For 6 crystals of the CdI2 type, the lattice parameter a, extinction coefficient at 589 nm and density below were calculated with rev-vdW-DF2 using VASP.

```
crystal  a (Å)  extinction coefficient at 589 nm  density (g/cm³)
SiO2     2.698                             0.000             3.49
Se2C     3.097                             3.501             5.65
SiS2     3.291                             0.045             2.81
SiSe2    3.503                             0.574             4.76
ZrS2     3.653                             1.750             3.84
SiTe2    3.787                             1.526             5.67
```

A higher extinction coefficient at 589 nm tends to go with a higher density. Se2C and SiTe2 run against the tendency. Se2C has the higher extinction coefficient at 589 nm, 3.501 against 1.526, yet the lower density, 5.65 g/cm³ against 5.67 g/cm³. The extinction coefficient at 589 nm ranges from 0.000 for SiO2 to 3.501 for Se2C.